## Ionisation energy and surface energy for a set of films with (110) faces

The following table summarises the ionisation energy and surface energy of 10 films with (110) faces, each calculated with PBEsol as implemented in VASP 6.6.1.

```
crystal      crystal structure    film  ionisation energy (eV)  surface energy (J/m²)
HgS(110)           zinc blende  16.6 Å                     5.5                  0.236
BN(110)            zinc blende  14.0 Å                     6.7                  3.171
InAs(110)          zinc blende  15.1 Å                     4.8                  0.551
AlAs(110)          zinc blende   8.1 Å                     5.4                  0.800
HgTe(110)          zinc blende  14.0 Å                     4.8                  0.181
GaBi(110)          zinc blende   8.9 Å                     4.1                  0.411
ZnS(110)           zinc blende   7.6 Å                     6.0                  0.517
Na2HF(110)              P4/mmm   7.0 Å                     4.5                  0.247
CdS(110)           zinc blende  10.4 Å                     5.9                  0.431
ZrPtGe(110)       half-Heusler  10.8 Å                     4.0                  2.110
```

- At the two ends of the range in ionisation energy are BN(110), with 6.7 eV, and ZrPtGe(110), with 4.0 eV.
- In this table, the surface energy and the ionisation energy show no clear relation to each other.
- If the table is split into the 3 crystals that contain sulfur and the others, the mean ionisation energy is 5.8 eV for the first group and 4.9 eV for the second.